Films with (110) faces and their calculated work function and surface energy

We collect here the work function and surface energy of 10 films with (110) faces. Each value was computed with PBEsol using GPAW 26.7.0.

\begin{tabular}{lrrrr}
\hline
crystal & crystal structure & film & work function (eV) & surface energy (J/m²) \\
\hline
NbN(110) & I4\_1md & 4.1 Å & 2.91 & 2.983 \\
FePt(110) & P4/mmm & 7.6 Å & 5.07 & 2.560 \\
ZnNi2Cu(110) & Heusler & 8.0 Å & 4.89 & 1.940 \\
CoNiPd2(110) & Pmm2 & 8.5 Å & 5.13 & 1.847 \\
TiFeSb(110) & half-Heusler & 4.2 Å & 4.12 & 1.643 \\
Al2CoAg(110) & P4/mmm & 8.0 Å & 4.79 & 1.608 \\
HfTiCN(110) & P4/mmm & 8.9 Å & 3.26 & 1.513 \\
CoSi2(110) & P4/mmm & 9.5 Å & 4.77 & 1.366 \\
NaAuPb(110) & Fmmm & 4.9 Å & 3.52 & 0.541 \\
SnSe(110) & rock salt & 19.2 Å & 4.21 & 0.427 \\
\hline
\end{tabular}

The table shows no clear relation between the surface energy and the work function. CoNiPd2(110) shows the largest work function in the table, with 5.13 eV. NbN(110) lies at the other end, with 2.91 eV. The 3 crystals that contain cobalt have a mean work function of 4.90 eV. The remaining crystals average 4.00 eV.